# Crystals that contain thallium: formation energy and electronic permittivity

This table holds formation energy and electronic permittivity for 13 crystals that contain thallium. The values come from PBEsol calculations in the unnamed plane-wave code.

```json
[
  {"crystal": "Al2TlAgF8 (I4/mmm)", "formation energy (eV/atom)": -2.77, "electronic relative permittivity": 2.751},
  {"crystal": "Tl2ICl (Amm2)", "formation energy (eV/atom)": -0.82, "electronic relative permittivity": 6.483},
  {"crystal": "KLi3Tl2I3Br3 (Cm)", "formation energy (eV/atom)": -1.29, "electronic relative permittivity": 4.517},
  {"crystal": "KTiTlF6 (P3m1)", "formation energy (eV/atom)": -3.00, "electronic relative permittivity": 2.796},
  {"crystal": "CsK3Tl4O4 (P1)", "formation energy (eV/atom)": -0.97, "electronic relative permittivity": 5.160},
  {"crystal": "TlPbI3 (Cmcm)", "formation energy (eV/atom)": -0.80, "electronic relative permittivity": 7.110},
  {"crystal": "ZnTlF3 (cubic perovskite)", "formation energy (eV/atom)": -2.07, "electronic relative permittivity": 3.547},
  {"crystal": "K2Li3TlI3Br3 (Cm)", "formation energy (eV/atom)": -1.44, "electronic relative permittivity": 3.916},
  {"crystal": "Cs3KTl4O4 (P1)", "formation energy (eV/atom)": -0.98, "electronic relative permittivity": 5.179},
  {"crystal": "Tl2SiF6 (Fm-3m)", "formation energy (eV/atom)": -2.65, "electronic relative permittivity": 2.665},
  {"crystal": "Cs3TlSn2Cl12 (P-4m2)", "formation energy (eV/atom)": -1.47, "electronic relative permittivity": 3.204},
  {"crystal": "CsKTl2O2 (P-1)", "formation energy (eV/atom)": -0.97, "electronic relative permittivity": 5.154},
  {"crystal": "CsTl3Sn2Cl12 (P-4m2)", "formation energy (eV/atom)": -1.20, "electronic relative permittivity": 3.739}
]
```

As a rule, a higher formation energy goes with a higher electronic permittivity in this table. Compare Tl2SiF6 and KTiTlF6: the formation energy is -2.65 eV/atom against -3.00 eV/atom, the electronic permittivity 2.665 against 2.796, so Tl2SiF6 combines a higher formation energy with an electronic permittivity that is lower. The formation energy averages -2.62 eV/atom over the 4 crystals that contain fluorine and -1.10 eV/atom over all others. The formation energy ranges from -3.00 eV/atom for KTiTlF6 to -0.80 eV/atom for TlPbI3.